Listed below are the density of states near the Fermi level, maximum zone-centre phonon frequency without LO shift and volume per atom of 9 crystals that contain carbon. All values were obtained from calculations with r2SCAN in the unnamed plane-wave code.

| crystal | DOS within 0.2 eV of the Fermi level (states/eV per atom) | max. phonon at Γ, no LO shift (cm⁻¹) | volume per atom (Å³) |
|---|---|---|---|
| NiSnC (half-Heusler) | 0.40 | 249 | 14.07 |
| Zr2MoC (P6_3/mmc) | 0.99 | 516 | 16.38 |
| HfVSiC (P4/mmm) | 0.65 | 534 | 14.14 |
| ScGa3C3 (P-6m2) | 0.55 | 609 | 13.94 |
| ZrWC (P3m1) | 0.33 | 615 | 14.39 |
| HfTiC2 (P4/nmm) | 0.13 | 696 | 11.40 |
| Ta2WCN2 (P3m1) | 0.08 | 722 | 10.69 |
| Si7C (R3m) | 0.04 | 738 | 17.69 |
| Ta2NbCN2 (Amm2) | 0.22 | 763 | 11.63 |

A higher density of states near the Fermi level tends to go with a lower maximum zone-centre phonon frequency without LO shift in this table. An exception is found in HfVSiC and NiSnC: HfVSiC has the higher density of states near the Fermi level of the two (0.65 states/eV per atom against 0.40 states/eV per atom), yet its maximum zone-centre phonon frequency without LO shift is higher than that of NiSnC (534 cm⁻¹ against 249 cm⁻¹). A further exception is given by Ta2NbCN2 and Ta2WCN2. The higher density of states near the Fermi level is found for Ta2NbCN2 (0.22 states/eV per atom against 0.08 states/eV per atom), yet its maximum zone-centre phonon frequency without LO shift (763 cm⁻¹) is higher than that of Ta2WCN2 (722 cm⁻¹). The highest maximum zone-centre phonon frequency without LO shift in the table is found for Ta2NbCN2 (763 cm⁻¹), the lowest for NiSnC (249 cm⁻¹).